The volume per atom and maximum zone-centre phonon frequency without LO shift of crystals that contain tin

The volume per atom and maximum zone-centre phonon frequency without LO shift of 13 crystals that contain tin are listed below. They were computed with MACE, using MACE-MPA-0. The mean atomic mass follows directly from the formula. No calculation is needed for it.

```
crystal             volume per atom (Å³)  max. phonon at Γ, no LO shift (cm⁻¹)  mean atomic mass (u)
Al2SiSnO6 (R3)                     10.21                                 758.2                  29.7
ZnGe2SnO7 (C2)                     12.69                                 889.1                  40.1
KYSn2O6 (I-42m)                    13.25                                 703.0                  46.1
KYSn2O6 (Fm-3m)                    13.47                                 813.6                  46.1
ZrIn2SnO6 (R32)                    13.81                                 596.6                  53.6
Ca2ZrSnO6 (Amm2)                   15.06                                 724.7                  38.6
SrNb2Sn3O9 (P-3m1)                 16.37                                 846.4                  51.6
EuSnCl2O2 (P4mm)                   18.12                                 486.2                  62.3
AgAuPd2Sn2 (P3m1)                  18.56                                 140.9                 125.9
Ge7Sn (P3m1)                       24.87                                 261.9                  78.4
SiSnS4 (C2)                        28.35                                 466.6                  45.8
CdSn2Pb3Te6 (Amm2)                 33.59                                 104.7                 144.8
K2HgSnBr6 (P4/mmm)                 37.51                                 132.3                  87.7
```

The volume per atom of K2HgSnBr6 is 37.51 Å³, the largest in the table. The volume per atom of Al2SiSnO6 is 10.21 Å³, the smallest. The volume per atom and the maximum zone-centre phonon frequency without LO shift tend to move in opposite directions. Where the volume per atom is larger, the maximum zone-centre phonon frequency without LO shift is mostly lower. The tendency fails for SrNb2Sn3O9 and KYSn2O6 (I-42m). Of the two, SrNb2Sn3O9 has the larger volume per atom, with 16.37 Å³ against 13.25 Å³. But the maximum zone-centre phonon frequency without LO shift of SrNb2Sn3O9 is higher: 846.4 cm⁻¹ against 703.0 cm⁻¹. Likewise, SiSnS4 has a larger volume per atom than AgAuPd2Sn2 (28.35 Å³ and 18.56 Å³). Its maximum zone-centre phonon frequency without LO shift does not follow. It is higher, with 466.6 cm⁻¹ for SiSnS4 and 140.9 cm⁻¹ for AgAuPd2Sn2. If only the 8 crystals that contain oxygen are counted, the mean volume per atom is 14.12 Å³. The other crystals give a mean of 28.58 Å³.